Collected here are 6 sheets that contain oxygen together with their effective hole mass and minimum direct gap, as calculated in GPAW with GLLB-SC. Before these calculations, the structures were relaxed with rev-vdW-DF2, which is not the method used for the values themselves.

```json
[
  {"crystal": "PdSeO3", "form": "single layer", "hole mass (mₑ)": 2.202, "minimum direct gap (eV)": 2.39},
  {"crystal": "TiGeO3", "form": "2 layers", "hole mass (mₑ)": 0.754, "minimum direct gap (eV)": 2.87},
  {"crystal": "BiIO", "form": "single layer", "hole mass (mₑ)": 0.496, "minimum direct gap (eV)": 3.47},
  {"crystal": "MgSnO2", "form": "single layer", "hole mass (mₑ)": 1.291, "minimum direct gap (eV)": 3.78},
  {"crystal": "MoO3", "form": "2 layers", "hole mass (mₑ)": 1.368, "minimum direct gap (eV)": 4.05},
  {"crystal": "GeSiO3", "form": "2 layers", "hole mass (mₑ)": 1.175, "minimum direct gap (eV)": 5.87}
]
```

Of the crystals in the table, GeSiO3 has the largest minimum direct gap, at 5.87 eV, while PdSeO3 has the smallest, at 2.39 eV. For these crystals, there is no evident connection between the minimum direct gap and the effective hole mass.